**Computed volume per atom and band gap for a set of crystals of space group I-43d**

Each row gives the calculated volume per atom and band gap for one of 11 crystals of space group I-43d. The calculations used r2SCAN, run in the unnamed code.

| crystal | volume per atom (Å³) | band gap (eV) |
|---|---|---|
| Zr3Ni3Sb4 | 18.80 | 0.55 |
| Pa3Sb4 | 27.31 | 0.00 |
| Zr3N4 | 15.86 | 1.89 |
| La3Au3As4 | 23.77 | 0.78 |
| La3Pt3Sb4 | 25.40 | 0.00 |
| Ge3N4 | 11.26 | 2.39 |
| La3Pt3Bi4 | 26.75 | 0.00 |
| Si3N4 | 9.55 | 4.74 |
| La3Pt3As4 | 22.60 | 0.00 |
| Sn3N4 | 14.87 | 0.54 |
| La3Pd3As4 | 22.39 | 0.00 |

The volume per atom ranges from 9.55 Å³ for Si3N4 to 27.31 Å³ for Pa3Sb4. Where the volume per atom is larger, the band gap is mostly smaller.

The trend does not hold for La3Au3As4 against Sn3N4. Although La3Au3As4 has a larger volume per atom, 23.77 Å³ compared with 14.87 Å³, its band gap of 0.78 eV is larger than the 0.54 eV of Sn3N4. Dividing the table by whether the crystals contain nitrogen gives 4 crystals with a mean volume per atom of 12.88 Å³ and a remainder with a mean of 23.86 Å³. The volume per atom increases at every step along La3Pt3As4 22.60 Å³, La3Pt3Sb4 25.40 Å³, La3Pt3Bi4 26.75 Å³, where a single element is replaced by the one below it in the same group.